**Point defects in crystals that contain indium and their calculated defect formation energy, maximum shift of a host atom and outward shift of the neighbours**

Calculated defect formation energy, maximum shift of a host atom and outward shift of the neighbours for 11 point defects in crystals that contain indium are given in the table. The calculations used PET-OMat-S as implemented in UPET.

| crystal | crystal structure | defect | defect formation energy (eV) | max. shift of a host atom (Å) | mean outward shift of neighbours (Å) |
|---|---|---|---|---|---|
| In2SbP | R3m | Sb vacancy, cell of 27 atoms | 1.280 | 0.565 | -0.288 |
| Al2Ga3InSb6 | P3m1 | Al vacancy (site 1 of 2), cell of 35 atoms | 2.234 | 0.419 | -0.226 |
| AlInSbP | Pmm2 | Al-on-In antisite, cell of 32 atoms | -0.386 | 0.146 | -0.145 |
| In2CdO4 | spinel | In-on-Cd antisite, cell of 28 atoms | -0.323 | 0.083 | -0.081 |
| In4SbAsP2 | Amm2 | In-on-Sb antisite, cell of 32 atoms | 1.252 | 0.428 | 0.006 |
| Al3In2As3P2 | R3m | Al vacancy (next to 1 As and 3 P), cell of 29 atoms | 4.331 | 0.263 | 0.031 |
| Sc2AlInN4 | Pmm2 | In vacancy, cell of 31 atoms | 4.079 | 0.079 | 0.044 |
| In2SbAs | R3m | In-on-As antisite (site 1 of 2), cell of 32 atoms | 1.528 | 0.150 | 0.119 |
| Sc2AlIn2N5 | Imm2 | Sc vacancy (site 2 of 2), cell of 29 atoms | 8.381 | 0.186 | 0.138 |
| Al3InO6 | R3 | Al vacancy (site 1 of 3), cell of 39 atoms | 11.239 | 0.209 | 0.188 |
| YAl2InN4 | P3m1 | Y vacancy, +3% biaxial strain in the (0001) plane, cell of 31 atoms | 8.802 | 1.153 | 0.305 |

Of the crystals listed, the Al vacancy in Al3InO6 has the highest defect formation energy, at 11.239 eV, while the Al-on-In antisite in AlInSbP has the lowest, at -0.386 eV. Crystals with a higher defect formation energy tend to have a larger outward shift of the neighbours as well, although the trend is not strict. One departure from the trend: the Al vacancy in Al2Ga3InSb6 has a higher defect formation energy than the In-on-Sb antisite in In4SbAsP2 (2.234 eV versus 1.252 eV), while its outward shift of the neighbours is smaller (-0.226 Å versus 0.006 Å). For the defects, which are neutral, the energies are referenced to the pure elements as the source and sink of atoms.